The values in the table were not taken from experiment but calculated with PBEsol in GPAW 26.7.0: they gave the mean nearest-neighbour distance and density of states near the Fermi level of 19 crystals of three elements. Only the mean atomic mass was independent of the calculations, being fixed by the formula of each crystal.

```json
[
  {"crystal": "BaInAs", "structure": "P6_3/mmc", "mean nearest-neighbour distance (Å)": 3.0353, "DOS within 0.2 eV of the Fermi level (states/eV per atom)": 0.5, "mean atomic mass (u)": 109.02},
  {"crystal": "Ag3Au3Sn2", "structure": "P-6m2", "mean nearest-neighbour distance (Å)": 2.9336, "DOS within 0.2 eV of the Fermi level (states/eV per atom)": 0.3, "mean atomic mass (u)": 143.99},
  {"crystal": "AgSbSe2", "structure": "R-3m", "mean nearest-neighbour distance (Å)": 2.8136, "DOS within 0.2 eV of the Fermi level (states/eV per atom)": 0.2, "mean atomic mass (u)": 96.89},
  {"crystal": "BaHg2P2", "structure": "I4/mmm", "mean nearest-neighbour distance (Å)": 2.7122, "DOS within 0.2 eV of the Fermi level (states/eV per atom)": 0.4, "mean atomic mass (u)": 120.09},
  {"crystal": "NbWGe4", "structure": "C2/m", "mean nearest-neighbour distance (Å)": 2.7101, "DOS within 0.2 eV of the Fermi level (states/eV per atom)": 0.3, "mean atomic mass (u)": 94.54},
  {"crystal": "TaNbV4", "structure": "F-43m", "mean nearest-neighbour distance (Å)": 2.6433, "DOS within 0.2 eV of the Fermi level (states/eV per atom)": 1.5, "mean atomic mass (u)": 79.60},
  {"crystal": "MnZn2Au", "structure": "P4/mmm", "mean nearest-neighbour distance (Å)": 2.6380, "DOS within 0.2 eV of the Fermi level (states/eV per atom)": 0.4, "mean atomic mass (u)": 95.67},
  {"crystal": "CaZn3Ga", "structure": "I4mm", "mean nearest-neighbour distance (Å)": 2.6229, "DOS within 0.2 eV of the Fermi level (states/eV per atom)": 0.4, "mean atomic mass (u)": 61.19},
  {"crystal": "Cu2AgAu", "structure": "P3m1", "mean nearest-neighbour distance (Å)": 2.5972, "DOS within 0.2 eV of the Fermi level (states/eV per atom)": 0.3, "mean atomic mass (u)": 107.98},
  {"crystal": "NiPtMo2", "structure": "Pmmm", "mean nearest-neighbour distance (Å)": 2.5653, "DOS within 0.2 eV of the Fermi level (states/eV per atom)": 0.8, "mean atomic mass (u)": 111.42},
  {"crystal": "LaNi2Si3", "structure": "P6/mmm", "mean nearest-neighbour distance (Å)": 2.5208, "DOS within 0.2 eV of the Fermi level (states/eV per atom)": 0.5, "mean atomic mass (u)": 56.76},
  {"crystal": "Al3CoCu2", "structure": "Fmm2", "mean nearest-neighbour distance (Å)": 2.4322, "DOS within 0.2 eV of the Fermi level (states/eV per atom)": 0.5, "mean atomic mass (u)": 44.50},
  {"crystal": "BaBiO3", "structure": "Fm-3m", "mean nearest-neighbour distance (Å)": 2.3257, "DOS within 0.2 eV of the Fermi level (states/eV per atom)": 0.1, "mean atomic mass (u)": 78.86},
  {"crystal": "NbTeO", "structure": "Pmn2_1", "mean nearest-neighbour distance (Å)": 2.2837, "DOS within 0.2 eV of the Fermi level (states/eV per atom)": 0.6, "mean atomic mass (u)": 78.83},
  {"crystal": "Ge4SnC", "structure": "P3m1", "mean nearest-neighbour distance (Å)": 2.2677, "DOS within 0.2 eV of the Fermi level (states/eV per atom)": 0.2, "mean atomic mass (u)": 70.21},
  {"crystal": "Ta2WC3", "structure": "P-3m1", "mean nearest-neighbour distance (Å)": 2.1989, "DOS within 0.2 eV of the Fermi level (states/eV per atom)": 0.4, "mean atomic mass (u)": 96.96},
  {"crystal": "SiSn2C", "structure": "Pmm2", "mean nearest-neighbour distance (Å)": 2.1683, "DOS within 0.2 eV of the Fermi level (states/eV per atom)": 0.3, "mean atomic mass (u)": 69.38},
  {"crystal": "TaCrN2", "structure": "P4/mmm", "mean nearest-neighbour distance (Å)": 2.1103, "DOS within 0.2 eV of the Fermi level (states/eV per atom)": 0.4, "mean atomic mass (u)": 65.24},
  {"crystal": "VCr5C4", "structure": "P-3m1", "mean nearest-neighbour distance (Å)": 1.9491, "DOS within 0.2 eV of the Fermi level (states/eV per atom)": 0.9, "mean atomic mass (u)": 35.90}
]
```

On the whole, the mean nearest-neighbour distance was larger where the mean atomic mass was higher. One exception was Ta2WC3. Its mean atomic mass of 96.96 u was higher than the 61.19 u of CaZn3Ga, but its mean nearest-neighbour distance of 2.1989 Å was smaller than the 2.6229 Å of CaZn3Ga. Nearly equal mean atomic masses did not mean similar mean nearest-neighbour distances: AgSbSe2 and Ta2WC3, at 96.89 u and 96.96 u, had mean nearest-neighbour distances of 2.8136 Å and 2.1989 Å. Of all entries, BaInAs had the largest mean nearest-neighbour distance (3.0353 Å) and VCr5C4 the smallest mean nearest-neighbour distance (1.9491 Å).